# Substitution energy and distance to the site's neighbours computed for sulfur-doped crystals

For 9 sulfur-doped crystals, the table gives the substitution energy and distance to the site's neighbours as calculated in VASP at the PBE level.

| crystal | crystal structure | defect | substitution energy (eV) | mean distance to neighbours (Å) |
|---|---|---|---|---|
| Sn2SbCl | R-3m | S-doped, cell of 28 atoms | 0.6 | 2.9749 |
| Sc5InN6 | P2/m | S-doped, cell of 24 atoms | 1.1 | 2.4692 |
| Li6ClF5 | P2/m | S-doped, cell of 24 atoms | 5.6 | 2.4526 |
| Cu4SnN4 | P-43m | S-doped, cell of 36 atoms | -2.0 | 2.3736 |
| Li16Nb2N8O | R-3 | S-doped, cell of 27 atoms | 1.0 | 2.3669 |
| AlGaPN | Pmm2 | S-doped, cell of 32 atoms | -0.8 | 2.3666 |
| Mg2Zn3O5 | R3m | S-doped, cell of 30 atoms | 2.2 | 2.2951 |
| Se | Pbam | S-doped, cell of 32 atoms | 0.4 | 2.2247 |
| Si3N4 | I-43d | S-doped, cell of 28 atoms | 5.1 | 2.1532 |

Knowing the substitution energy of a crystal in this table tells little about its distance to the site's neighbours. The substitution energy is highest for S-doped Li6ClF5, at 5.6 eV, and lowest for S-doped Cu4SnN4, at -2.0 eV. The defects are neutral. Their energies refer to atoms exchanged with the pure elements.